For 13 crystals that contain tin, the minimum optical phonon frequency and transverse speed of sound given below were obtained from MACE-MPA-0 calculations performed in MACE 0.3.16.

```
crystal               min. optical phonon at Γ (cm⁻¹)  transverse speed of sound (km/s)
CuAu2Pd3Sn2 (Pmm2)                               45.4                              1.28
Cu3Au3Sn5Sb (P3m1)                               27.5                              1.35
Ge2SnPb (R3m)                                    29.5                              1.49
SiSnSe4 (I-4)                                    46.0                              1.50
Cu4Hg2GeSnSe8 (Amm2)                             28.1                              1.71
NiAuSnSb (P3m1)                                  71.4                              1.77
Mg4SiSnO8 (P3m1)                                 94.8                              2.48
Sn2SO3 (R-3m)                                    50.1                              2.57
CdSnO3 (R32)                                     75.0                              2.61
Si7Ge8Sn (Cm)                                    57.8                              3.00
MgSnN2 (I-42d)                                  143.8                              3.41
Ba2CaSn3O9 (P4/mmm)                            -126.3                              3.57
HfTiSiSnO8 (Pmmm)                              -226.7                              4.05
```

Sorting the crystals by transverse speed of sound does not produce any clear ordering in minimum optical phonon frequency. The lowest minimum optical phonon frequency in the table is that of HfTiSiSnO8 (-226.7 cm⁻¹), and the highest minimum optical phonon frequency is that of MgSnN2 (143.8 cm⁻¹).

Negative entries among the tabulated phonon frequencies correspond to imaginary frequencies. They mark structures that are not stable in the form considered.